**Table of surface energy, work function and mean nearest-neighbour distance for films that contain aluminium**

Values of surface energy, work function and mean nearest-neighbour distance for 11 films that contain aluminium are given below. They were computed with the unnamed code using r2SCAN.

| crystal | crystal structure | film | surface energy (J/m²) | work function (eV) | mean nearest-neighbour distance (Å) |
|---|---|---|---|---|---|
| Al5CoRu4(101) | P4/mmm | 11.6 Å | 2.77 | 3.92 | 2.496 |
| Al3CoRu2(100) | Cmmm | 4.1 Å | 2.58 | 4.76 | 2.492 |
| Al5Cu3Ru2(100) | C2/m | 6.1 Å | 2.22 | 4.59 | 2.461 |
| TaNbAl6(010) | C2/m | 3.8 Å | 2.16 | 4.29 | 2.642 |
| TaAl3(100) | I4/mmm | 11.5 Å | 2.16 | 4.39 | 2.696 |
| Al4GaCo5(110) | P4/mmm | 4.0 Å | 2.13 | 4.56 | 2.462 |
| Hf2AlPt2Sb(110) | I-42d | 6.6 Å | 1.92 | 4.18 | 2.602 |
| AlPd(110) | P2_13 | 10.3 Å | 1.85 | 4.64 | 2.525 |
| Y2AlSi2(100) | Immm | 10.2 Å | 1.49 | 3.57 | 2.673 |
| Th2Al(101) | I4/mcm | 11.2 Å | 1.30 | 3.13 | 3.062 |
| AlWO4(010) | P2_1/c | 9.0 Å | 1.16 | 4.78 | 1.842 |

A larger mean nearest-neighbour distance mostly goes with a smaller work function. The tendency does not hold for TaAl3(100) compared with Al5CoRu4(101). Although TaAl3(100) has the larger mean nearest-neighbour distance (2.696 Å, against 2.496 Å for Al5CoRu4(101)), its work function of 4.39 eV is larger than the 3.92 eV of Al5CoRu4(101).

The tendency also fails for Al3CoRu2(100) relative to Al5Cu3Ru2(100). With mean nearest-neighbour distance values of 2.492 Å and 2.461 Å, Al3CoRu2(100) has the larger mean nearest-neighbour distance, whereas its work function of 4.76 eV is larger than the value of 4.59 eV for Al5Cu3Ru2(100). Mean nearest-neighbour distance: maximum 3.062 Å for Th2Al(101), minimum 1.842 Å for AlWO4(010). Similar mean nearest-neighbour distance does not imply similar work function: Al5CoRu4(101) has 2.496 Å and 3.92 eV, Al3CoRu2(100) has 2.492 Å and 4.76 eV.